For 9 crystals that contain thallium, we calculated the effective hole mass and density with PBE, using VASP 6.6.1. The results are collected in the table below.

```
crystal,hole mass (mₑ),density (g/cm³)
TlAgSe (Pnma),0.5,8.53
LiInTl2Cl6 (P-3m1),2.0,4.28
ScTlS2 (R-3m),0.3,5.52
GaTlSe2 (I4/mcm),0.7,6.50
InTl2SbS4 (I-42m),0.6,5.31
Ga2Tl2Te3Se (Cmcm),0.5,6.70
TlAu7O4 (C2/m),0.4,11.55
CsTlIBr (P4/mmm),0.6,4.54
Y3ZnTlP4 (P-43m),0.8,4.02
```

As a rule, though not without exceptions, the crystals with the larger effective hole masses show the lower densities. Compared with ScTlS2, TlAgSe has a larger effective hole mass (0.5 mₑ versus 0.3 mₑ) but a density that is higher (8.53 g/cm³ versus 5.52 g/cm³), contrary to the general tendency.

The volumes calculated with PBE usually exceed the measured ones slightly. The densities are correspondingly slightly too low.